### Calculated density of states near the Fermi level, defect formation energy and maximum shift of a host atom of point defects in crystals that contain carbon

The following table holds the density of states near the Fermi level, defect formation energy and maximum shift of a host atom of 15 point defects in crystals that contain carbon. The values come from calculations in VASP with PBE.

\begin{tabular}{lrrrrr}
\hline
crystal & crystal structure & defect & DOS within 0.4 eV of the Fermi level (states/eV per atom) & defect formation energy (eV) & max. shift of a host atom (Å) \\
\hline
Zr3CN & R3c & Zr vacancy, cell of 29 atoms & 0.61 & 4.23 & 0.3 \\
TaC & P6\_3mc & C vacancy (site 2 of 2), cell of 31 atoms & 0.44 & 1.39 & 0.2 \\
HfTiCN & R3m & N interstitial, cell of 29 atoms & 0.27 & 2.52 & 0.2 \\
Hf2AlW2C3 & P-3m1 & W-on-Hf antisite (3-fold site), cell of 48 atoms & 0.37 & 1.22 & 0.2 \\
TaSiC2 & P6\_3mc & C vacancy (next to 1 Si and 3 Ta), cell of 31 atoms & 0.35 & 1.00 & 0.2 \\
ZrTaCN & R3m & H interstitial, cell of 29 atoms & 0.30 & 1.62 & 0.1 \\
TiWC2 & R-3m & Ti vacancy, cell of 27 atoms & 0.30 & 4.70 & 0.1 \\
Hf2Ta3C5 & C2/m & C vacancy (site 1 of 3), cell of 29 atoms & 0.27 & 0.78 & 0.1 \\
ZrHf3C3N & Pmmm & C vacancy (next to 4 Hf and 2 Zr), cell of 31 atoms & 0.19 & 1.33 & 0.1 \\
ZrTa5C6 & P-3m1 & Ta vacancy (site 1 of 3), cell of 35 atoms & 0.27 & 4.00 & 0.1 \\
TaNbC & P3m1 & Ta vacancy, cell of 26 atoms & 0.47 & 4.92 & 0.1 \\
NbAlWC & P-6m2 & W vacancy, cell of 31 atoms & 0.38 & 1.19 & 0.1 \\
ZrHf3C4 & R-3m & C vacancy (next to 3 Hf and 3 Zr), cell of 31 atoms & 0.19 & 1.40 & 0.1 \\
Ti2C & Fd-3m & O interstitial, cell of 25 atoms & 0.52 & -5.72 & 0.0 \\
Ti4CN3 & P4/mmm & C-on-N antisite (site 2 of 2), cell of 32 atoms & 0.36 & 1.55 & 0.0 \\
\hline
\end{tabular}

Ordering the crystals by maximum shift of a host atom gives no recognisable order in the density of states near the Fermi level. The 5 crystals that contain hafnium have a mean density of states near the Fermi level of 0.26 states/eV per atom, the others a mean of 0.40 states/eV per atom.

The defects are neutral, and their energies are for atoms exchanged with the pure elements.